## A survey of formation energy and Debye temperature in crystals that contain arsenic

Here we compare 6 crystals that contain arsenic in terms of their formation energy and Debye temperature. The values were computed with PBE, using CP2K 2026.2.

| crystal | structure | formation energy (eV/atom) | elastic Debye temperature (K) |
|---|---|---|---|
| TaAs | I4_1md | -0.533 | 356 |
| Al2GaSb2As | Imm2 | -0.251 | 296 |
| WSiAs | P4/nmm | -0.042 | 377 |
| Al2AsP | P3m1 | -0.577 | 447 |
| Al4AsP3 | P-4m2 | -0.617 | 496 |
| PtAs2 | Pa-3 | -0.490 | 354 |

As a rule, crystals with a higher formation energy tend to have a lower Debye temperature, though the tendency is not strict. One exception is WSiAs: its formation energy of -0.042 eV/atom is higher than that of PtAs2 (-0.490 eV/atom), but its Debye temperature, 377 K, is higher than the 354 K of PtAs2. The formation energy spans a range from -0.617 eV/atom for Al4AsP3 to -0.042 eV/atom for WSiAs.